Mean nearest-neighbour distance and density of crystals of space group P-62m

The table lists the mean nearest-neighbour distance and density of 19 crystals of space group P-62m, calculated with AM05 in VASP. Unlike the other columns, the mean atomic mass is determined by the formula alone and was not calculated.

```
crystal      mean nearest-neighbour distance (Å)  density (g/cm³)  mean atomic mass (u)
TiO                                       2.0018              5.2                    32
ZrTi5O6                                   2.0511              5.6                    36
TaN                                       2.0747             14.5                    97
ZrO                                       2.1719              7.1                    54
TaNb2N3                                   2.2087             10.5                    68
Ti3Co3Si2Ge                               2.3920              6.5                    50
TaP                                       2.4139             10.1                   106
TiCoGe                                    2.4384              7.5                    60
NiPdGe                                    2.4790             10.0                    79
Ti3Pd3Si2Ge                               2.5024              7.4                    66
TaAs                                      2.5088             10.9                   128
TaMoSi                                    2.5424             11.3                   102
NbMoSi                                    2.5441              8.0                    72
MnPdGe                                    2.5453              9.1                    78
ZrRuAs                                    2.5891              9.2                    89
Sc3Al3Ga2Ni                               2.6027              4.6                    46
Sc3Al3Ga2Ru                               2.6438              4.9                    51
Sc3Al3Ga2Pt                               2.6536              5.9                    61
CaAgP                                     2.7206              5.2                    60
```

The density ranges from 4.6 g/cm³ for Sc3Al3Ga2Ni to 14.5 g/cm³ for TaN. Density and mean atomic mass are positively correlated in this set: crystals whose density is higher mostly have a higher mean atomic mass. Compared with CaAgP, Ti3Co3Si2Ge combines a higher density (6.5 g/cm³ versus 5.2 g/cm³) with a lower mean atomic mass (50 u versus 60 u), contrary to the tendency stated above. Although the atoms of CaAgP are heavier, it is the less dense of the two, because they take up more room: a volume per atom of 19.147 Å³ against 12.806 Å³ for Ti3Co3Si2Ge. Since density is the mean atomic mass divided by the volume per atom, this accounts for the difference entirely. Averaged over the 5 crystals that contain tantalum, the density is 11.5 g/cm³. For the remaining crystals the mean is 6.9 g/cm³. Replacing one element successively by those below it in its group does not shift the density consistently in one direction (TaN 14.5 g/cm³, TaP 10.1 g/cm³, TaAs 10.9 g/cm³).